Using VASP at the SCAN+rVV10 level, the mean nearest-neighbour distance, formation energy and band gap were obtained for 10 crystals of space group R-3m. They are listed below. The mean atomic mass is fixed by the formula and is not an output of the calculations.

```
crystal    mean nearest-neighbour distance (Å)  mean atomic mass (u)  formation energy (eV/atom)  band gap (eV)
CuAg                                     2.691                 85.71                        0.13           0.00
YAuO2                                    2.067                 79.47                       -2.54           2.77
Zr2Hf2C3N                                2.280                 73.68                       -1.36           0.00
YAgO2                                    2.099                 57.19                       -2.58           2.89
Zr2Mo2C3N                                2.222                 53.05                       -0.54           0.00
YCuO2                                    1.926                 46.11                       -2.69           2.93
Zr2Ti2C3N                                2.219                 41.03                       -1.24           0.00
ZnCN2                                    1.459                 26.35                       -0.15           2.49
Al6C3N2                                  1.895                 20.54                       -0.70           0.00
Al2CO                                    1.943                 20.49                       -1.52           1.20
```

Crystals that contain yttrium (3 of them) have an average band gap of 2.86 eV, and the others one of 0.53 eV. The formation energy tends to fall as the band gap rises. The tendency does not hold for ZnCN2 and Zr2Hf2C3N. Although ZnCN2 has the larger band gap of the two (2.49 eV, 0.00 eV), its formation energy of -0.15 eV/atom is higher than the -1.36 eV/atom of Zr2Hf2C3N.